The distance to the site's neighbours, change in volume per atom and substitution energy of 15 aluminium-doped crystals that contain arsenic were computed at the r2SCAN level with the unnamed plane-wave code. The table below collects the results.

| crystal | crystal structure | defect | mean distance to neighbours (Å) | change in volume (%) | substitution energy (eV) |
|---|---|---|---|---|---|
| Si3As4 | P31c | Al-doped, cell of 28 atoms | 2.454 | 0.5 | -0.756 |
| Zn2SiGeAs4 | I-4 | Al-doped, cell of 32 atoms | 2.436 | 0.5 | -0.196 |
| GaInAsN | I2_12_12_1 | Al-doped, cell of 32 atoms | 2.210 | -1.8 | -1.134 |
| CuGe2As3 | Cc | Al-doped, cell of 36 atoms | 2.455 | -0.4 | -0.955 |
| Ga6Sb5As | Cm | Al-doped, cell of 36 atoms | 2.668 | 0.0 | -0.065 |
| BeSnAs2 | I-42d | Al-doped, cell of 32 atoms | 2.472 | -1.5 | -0.324 |
| Ga2In2Sb3As | Cm | Al-doped, cell of 32 atoms | 2.663 | 0.0 | -0.074 |
| NbSiAs | P4/nmm | Al-doped, cell of 24 atoms | 2.828 | -0.1 | 0.887 |
| Ga3InSb2As2 | P3m1 | Al-doped, +1.6% biaxial strain in the (0001) plane, cell of 32 atoms | 2.623 | 0.0 | -0.276 |
| GaIn4Sb3As2 | Cm | Al-doped, cell of 30 atoms | 2.625 | -1.5 | -0.167 |
| GaIn2Sb2As | Cm | Al-doped, cell of 36 atoms | 2.623 | 0.0 | -0.179 |
| Ga2SbAs | P-4m2 | Al-doped, cell of 32 atoms | 2.563 | 0.1 | -0.183 |
| CdGeAs2 | I-42d | Al-doped, cell of 40 atoms | 2.448 | -0.1 | -0.516 |
| BeCdGe2As4 | I-4 | Al-doped, cell of 40 atoms | 2.469 | -0.2 | -0.195 |
| KHgAs | P6_3/mmc | Al-doped, cell of 24 atoms | 2.463 | -0.3 | 0.159 |

Crystals with a larger distance to the site's neighbours mostly had a higher substitution energy as well. One exception was Al-doped Ga3InSb2As2: its distance to the site's neighbours was larger than that of Al-doped KHgAs (2.623 Å against 2.463 Å), yet its substitution energy was lower (-0.276 eV against 0.159 eV). Al-doped CuGe2As3 and Al-doped Zn2SiGeAs4 formed a further exception: Al-doped CuGe2As3 had the larger distance to the site's neighbours of the two (2.455 Å against 2.436 Å), yet its substitution energy of -0.955 eV was lower than the -0.196 eV of Al-doped Zn2SiGeAs4. The distance to the site's neighbours of Al-doped CuGe2As3 (2.455 Å) was close to that of Al-doped KHgAs (2.463 Å). Their substitution energy, however, was clearly different, at -0.955 eV and 0.159 eV.

Defect energies were given for neutral defects, with atoms exchanged with the pure elements.